Results for crystals that contain vanadium: densities of states near the Fermi level

The table gives densities of states near the Fermi level of 8 crystals that contain vanadium. These are calculated values, obtained with AM05 in Elk 10.4.9. The crystal structures were relaxed beforehand with r2SCAN. The calculations do not give the mean atomic mass. The formula fixes it.

```
crystal           DOS within 0.2 eV of the Fermi level (states/eV per atom)  mean atomic mass (u)
V2Al (I4/mmm)                                                          0.93                  43.0
V2Ga (I4/mmm)                                                          0.93                  57.2
V4CN3 (Pm-3m)                                                          0.78                  32.2
V2In (I4/mmm)                                                          0.74                  72.2
V2Sn (I4/mmm)                                                          0.70                  73.5
VMoSi2Ge2 (F222)                                                       0.56                  58.1
VSi2 (I4/mmm)                                                          0.40                  35.7
VAlFe2 (Heusler)                                                       0.12                  47.4
```

The mean atomic mass of V2Ga is 57.2 u, close to the 58.1 u of VMoSi2Ge2. The density of states near the Fermi level is not close: 0.93 states/eV per atom for V2Ga, 0.56 states/eV per atom for VMoSi2Ge2. No clear link between the mean atomic mass and the density of states near the Fermi level appears in these results.